Calculated with PBEsol in VASP 6.6.1, the band gap, density, formation energy and volume per atom of 13 crystals of space group R3m that contain selenium are listed here.

| crystal | band gap (eV) | density (g/cm³) | formation energy (eV/atom) | volume per atom (Å³) |
|---|---|---|---|---|
| Sc2Ni2SnSe | 0.0 | 6.413 | -0.839 | 17.477 |
| MgBe3Se2S2 | 1.7 | 3.247 | -0.934 | 17.479 |
| Be3Hg2SeS4 | 0.0 | 5.644 | -0.538 | 18.697 |
| Ge7Se4S3 | 0.3 | 5.249 | -0.255 | 20.801 |
| Zn5Se4S | 1.3 | 5.150 | -0.688 | 21.760 |
| Mg4Zn4Se3S5 | 1.8 | 3.558 | -1.016 | 22.050 |
| ZnAlAsSe | 1.3 | 4.514 | -0.551 | 22.647 |
| Cd2Pb3SeS4 | 0.5 | 7.387 | -0.525 | 23.684 |
| CuGeSbSe | 0.0 | 5.831 | -0.073 | 23.985 |
| Cd4Hg4Te3Se4S | 0.0 | 6.790 | -0.307 | 30.308 |
| Sn4Te3Se | 0.0 | 6.393 | -0.312 | 30.412 |
| ZnHg6Te6Se | 0.0 | 7.633 | -0.171 | 32.840 |
| Mg4PbTe4Se | 1.4 | 4.379 | -0.728 | 33.890 |

- As a rule, though not in every case, the crystals with a higher formation energy have a smaller band gap.
- The tendency fails for Cd2Pb3SeS4 and Sc2Ni2SnSe: formation energy -0.525 eV/atom against -0.839 eV/atom, band gap 0.5 eV against 0.0 eV. The crystal with the higher formation energy, Cd2Pb3SeS4, has the larger band gap.
- Formation energy ranges from -1.016 eV/atom for Mg4Zn4Se3S5 to -0.073 eV/atom for CuGeSbSe.

These calculations do not show whether all of these crystals can be made, and some exist only on paper.